For 7 crystals of space group Pmmm the table gives bulk modulus and shear modulus. The numbers were calculated with MACE-MPA-0, run in MACE 0.3.16.

```
crystal	bulk modulus (GPa)	shear modulus (GPa)
FePd3	164.8	60.2
Hf2TiNbSi4	135.7	48.5
Fe3Ni5PdPt3	209.1	87.8
FeNi2Mo	193.6	86.0
CoCuPt2	209.5	82.8
Mn2Ni4PdPt	180.1	86.2
Fe2Co3Pt3	210.1	96.3
```

Fe2Co3Pt3 has the highest bulk modulus in the table, 210.1 GPa, while Hf2TiNbSi4 has the lowest, 135.7 GPa. Sort by shear modulus and the bulk modulus mostly climbs along, though a few crystals step out of line. Mn2Ni4PdPt breaks this: its shear modulus is higher than that of CoCuPt2, 86.2 GPa against 82.8 GPa, yet its bulk modulus is lower, 180.1 GPa against 209.5 GPa. For the 4 crystals that contain platinum, the mean bulk modulus comes to 202.2 GPa. The others average 164.7 GPa.